# Band gap and volume per atom of crystals that contain zirconium: calculated values

This table contains 8 crystals that contain zirconium. Their band gap and volume per atom were computed in VASP 6.6.1 with AM05. The mean atomic mass in the table is not a result of the calculations but follows from the formula.

```
crystal,structure,mean atomic mass (u),band gap (eV),volume per atom (Å³)
ZrTaN2,P4/mmm,75,0.000,11.0
ZrHf2GeO8,Pmm2,54,1.151,10.7
ZrS2,Pca2_1,52,0.860,19.5
ZrO2,fluorite,41,3.322,10.8
PbZrO3,P4mm,69,2.146,14.4
ZrGeO3,P4mm,42,1.436,13.9
ZrWN2,Imm2,76,0.000,10.9
ZrCo6Si2Ge4,P-6m2,61,0.000,12.4
```

A tendency is seen for the mean atomic mass to fall as the band gap rises: a larger band gap mostly goes with a lower mean atomic mass. Against the trend, a larger band gap is found for PbZrO3 than for ZrS2 (2.146 eV and 0.860 eV), whereas the mean atomic mass of PbZrO3 is higher: 69 u, compared with 52 u.